Below are the volume per atom, longitudinal speed of sound, maximum zone-centre phonon frequency without LO shift and transverse speed of sound of 12 crystals that contain sulfur. The calculations used MACE-MPA-0 as implemented in MACE.

\begin{tabular}{lrrrrr}
\hline
crystal & structure & volume per atom (Å³) & longitudinal speed of sound (km/s) & max. phonon at Γ, no LO shift (cm⁻¹) & transverse speed of sound (km/s) \\
\hline
Zr2HfMoS8 & C2/m & 22.29 & 3.7 & 317.9 & 2.105 \\
CuAgAsS3 & Cc & 20.94 & 3.8 & 325.6 & 1.826 \\
HfVS4 & Pc & 17.99 & 3.9 & 332.9 & 2.217 \\
MgHgS2 & Cm & 25.11 & 3.9 & 312.8 & 1.890 \\
La3Y3TaNbS14 & P1 & 23.87 & 4.4 & 421.7 & 2.260 \\
Hf3SnS8 & P2 & 21.98 & 4.4 & 359.5 & 2.362 \\
Ca4CSI2 & C2/m & 26.80 & 4.4 & 342.2 & 2.599 \\
Mg8Te3Se2S3 & Pm & 28.22 & 4.7 & 325.2 & 2.345 \\
BaNa2S2 & P-3m1 & 27.71 & 4.7 & 211.4 & 2.756 \\
ZnS & zinc blende & 20.21 & 5.3 & 251.2 & 2.782 \\
ZrHfTiS6 & P3m1 & 17.65 & 5.6 & 330.3 & 3.162 \\
Li2S & antifluorite & 15.68 & 7.0 & 349.5 & 4.414 \\
\hline
\end{tabular}

Li2S has the highest longitudinal speed of sound in the table, 7.0 km/s, and Zr2HfMoS8 has the lowest longitudinal speed of sound, 3.7 km/s. Compared pair by pair, the crystal whose longitudinal speed of sound is higher usually has the higher transverse speed of sound too. The tendency does not hold for Mg8Te3Se2S3 and Ca4CSI2. Although Mg8Te3Se2S3 has a higher longitudinal speed of sound (4.7 km/s against 4.4 km/s), its transverse speed of sound of 2.345 km/s is lower than the 2.599 km/s of Ca4CSI2.